# Table of transverse speed of sound, longitudinal speed of sound, formation energy and bulk modulus for crystals that contain tin

The transverse speed of sound, longitudinal speed of sound, formation energy and bulk modulus shown here for 12 crystals that contain tin are calculated values. CP2K 2026.2 was used, with LDA as the method. It should be kept in mind that some of these crystals exist only on paper. Calculations of this kind do not establish whether they can be made.

| crystal | structure | transverse speed of sound (km/s) | longitudinal speed of sound (km/s) | formation energy (eV/atom) | bulk modulus (GPa) |
|---|---|---|---|---|---|
| Si5Sn | I-4m2 | 4.085 | 6.91 | 0.088 | 85 |
| Si3GeSn2 | Imm2 | 3.112 | 5.34 | 0.114 | 71 |
| HgSnTeSe | Pm | 1.389 | 2.87 | -0.211 | 47 |
| CuAgHgSnSe4 | I-4 | 1.665 | 3.63 | -0.219 | 63 |
| Si3SnC2 | P321 | 4.798 | 7.93 | 0.313 | 144 |
| Ge2SnTe3 | P3m1 | 2.180 | 3.59 | -0.119 | 42 |
| SnC | P6_3mc | 3.866 | 6.35 | 0.825 | 146 |
| Ge2SnS3 | Cm | 2.358 | 4.19 | -0.377 | 49 |
| SiGe4Sn5 | Cm | 2.590 | 4.37 | 0.067 | 57 |
| SnPb2TeS2 | C2/m | 2.059 | 3.63 | -0.454 | 57 |
| Si4GeSn3 | Cm | 2.890 | 5.05 | 0.169 | 66 |
| GeSnSe2 | P4/mmm | 2.626 | 4.41 | -0.263 | 63 |

Crystals with a higher formation energy tend to have a higher transverse speed of sound as well. An exception is found for HgSnTeSe and Ge2SnS3: the formation energy of HgSnTeSe is higher (-0.211 eV/atom against -0.377 eV/atom), yet its transverse speed of sound is lower (1.389 km/s against 2.358 km/s).

A further exception is seen for Ge2SnTe3 and GeSnSe2, where Ge2SnTe3 has the higher formation energy (-0.119 eV/atom vs. -0.263 eV/atom) while its transverse speed of sound, 2.180 km/s, is lower than that of GeSnSe2, 2.626 km/s. The highest formation energy in the table is found for SnC (0.825 eV/atom), the lowest for SnPb2TeS2 (-0.454 eV/atom).